The table lists the formation energy and effective electron mass of 13 crystals that contain zinc, calculated with LDA in CP2K.

<table>
<tr><th>crystal</th><th>formation energy (eV/atom)</th><th>electron mass (mₑ)</th></tr>
<tr><td>MgZn2CdS4 (P3m1)</td><td>-0.9646</td><td>0.16</td></tr>
<tr><td>Mg2ZnCdTe4 (Cm)</td><td>-0.5901</td><td>0.12</td></tr>
<tr><td>Mg6ZnCdSe8 (C2/m)</td><td>-1.0033</td><td>0.22</td></tr>
<tr><td>Zn2CdBr4F2 (I4/mmm)</td><td>-1.4133</td><td>0.25</td></tr>
<tr><td>ZnSn3O4 (Amm2)</td><td>-1.3250</td><td>0.36</td></tr>
<tr><td>Mg3Zn2O5 (I4/mmm)</td><td>-2.3308</td><td>0.27</td></tr>
<tr><td>Zn2SiGeAs4 (Pc)</td><td>-0.1421</td><td>0.25</td></tr>
<tr><td>MgZnO2 (Cm)</td><td>-2.1877</td><td>0.25</td></tr>
<tr><td>Mg6ZnGeSe8 (C2/m)</td><td>-0.9729</td><td>0.24</td></tr>
<tr><td>Mg2ZnAl2Si3N8 (Pm)</td><td>-1.3382</td><td>0.44</td></tr>
<tr><td>Mg2ZnCdTe4 (Pm)</td><td>-0.5901</td><td>0.12</td></tr>
<tr><td>Zn5TeSeS3 (Imm2)</td><td>-0.7525</td><td>0.12</td></tr>
<tr><td>Zn4TeSeS2 (Cm)</td><td>-0.6956</td><td>0.12</td></tr>
</table>

The table shows a tendency for the effective electron mass to decrease as the formation energy increases. Zn2SiGeAs4 departs from this tendency: its formation energy is higher than that of MgZn2CdS4 (-0.1421 eV/atom against -0.9646 eV/atom), yet its effective electron mass is larger (0.25 mₑ against 0.16 mₑ). The highest formation energy belongs to Zn2SiGeAs4 (-0.1421 eV/atom), the lowest to Mg3Zn2O5 (-2.3308 eV/atom). For the 3 crystals that contain oxygen, the mean formation energy comes to -1.9478 eV/atom. The remaining crystals average -0.8463 eV/atom.